I calculated the net spin moments per atom of 9 crystals of space group Pnma with PBE+U in VASP 6.6.1, and the table below lists the results. The mean atomic mass is fixed by the formula, so it is not part of the calculated results.

| crystal | net moment per atom (μB) | mean atomic mass (u) |
|---|---|---|
| BaGd2Te4 | 0.000 | 137.46 |
| CsEuCl3 | 1.400 | 78.24 |
| EuNi2Si | 1.738 | 74.36 |
| MnTlCuO2 | 0.000 | 70.97 |
| EuAl2Ge | 1.763 | 69.64 |
| CrAuSiO4 | 0.429 | 48.72 |
| VZnGeO4 | 0.000 | 36.14 |
| NaFeCuO2 | 0.800 | 34.88 |
| LiCoCuO2 | 0.000 | 32.28 |

The net spin moment per atom does not follow the mean atomic mass in any obvious way here. MnTlCuO2 and EuAl2Ge have nearly the same mean atomic mass (70.97 u and 69.64 u), but clearly different net spin moments per atom (0.000 μB and 1.763 μB). Taking only the 3 crystals that contain europium, I get a mean net spin moment per atom of 1.634 μB. The others give 0.205 μB.